For 9 crystals that contain lead, the table gives the volume per atom, density and band gap. These are calculated values, obtained with r2SCAN in VASP. The mean atomic mass is included for reference and follows from the formula, not from any calculation.

| crystal | volume per atom (Å³) | mean atomic mass (u) | density (g/cm³) | band gap (eV) |
|---|---|---|---|---|
| SrGe2PbO6 (P4/mmm) | 11.2 | 54 | 7.95 | 0.29 |
| SnPbF4 (C222_1) | 17.5 | 67 | 6.35 | 3.55 |
| BaTa2Al2Pb3O12 (I4mm) | 12.4 | 68 | 9.15 | 2.02 |
| Si5Sn2Pb (P-42m) | 25.7 | 73 | 4.72 | 0.20 |
| Ge4SnPb (P3m1) | 27.8 | 103 | 6.14 | 0.00 |
| Nb6InPb (Pm-3) | 18.9 | 110 | 9.65 | 0.00 |
| PbSe2 (Pbcn) | 31.4 | 122 | 6.44 | 0.29 |
| Ag2Pb (P6/mmm) | 21.8 | 141 | 10.76 | 0.00 |
| SnPb (I-4m2) | 30.1 | 163 | 8.99 | 0.00 |

The volume per atom spans from 11.2 Å³ for SrGe2PbO6 to 31.4 Å³ for PbSe2. Crystals with a larger volume per atom mostly have a higher mean atomic mass as well, though the trend is not strict. One exception is Si5Sn2Pb, with a volume per atom of 25.7 Å³ and a mean atomic mass of 73 u, compared with Nb6InPb, with a volume per atom of 18.9 Å³ and a mean atomic mass of 110 u. Its volume per atom is larger, but its mean atomic mass is lower. A second exception is Ge4SnPb against Ag2Pb: Ge4SnPb has the larger volume per atom (27.8 Å³ against 21.8 Å³), yet its mean atomic mass of 103 u is lower than the 141 u of Ag2Pb.